Volume per atom, Young's modulus and transverse speed of sound for crystals that contain gallium

This page gathers volume per atom, Young's modulus and transverse speed of sound for 10 crystals that contain gallium. None of these numbers are measured. They come from PET-OMAD-S calculations run in UPET 0.3.1.

```
crystal             volume per atom (Å³)  Young's modulus (GPa)  transverse speed of sound (km/s)
Al2GaN3 (P-3m1)                      8.7                    436                             5.793
AlGa5N6 (Cm)                        11.2                    261                             4.271
Al3GaIn2N6 (Cm)                     12.1                    218                             3.998
Ti3GaC2 (P6_3/mmc)                  12.2                    277                             4.617
LiGaC (P6_3/mmc)                    12.3                    115                             3.371
HfGaPd2 (Heusler)                   15.9                     43                             1.115
ScAlGa (Imma)                       17.2                    145                             3.618
Ga2CuPSeS (C222_1)                  19.9                     91                             2.693
Al2Ga4As3P3 (C2)                    21.4                    102                             3.090
AlGaInP3 (P3m1)                     21.9                     94                             3.083
```

Among these crystals, Al2GaN3 has the highest Young's modulus (436 GPa) and HfGaPd2 the lowest (43 GPa). There is no exception here: the crystals stand in the same order whether you sort by Young's modulus or by transverse speed of sound. The mean Young's modulus is 305 GPa for the 3 crystals that contain nitrogen and 124 GPa for all others.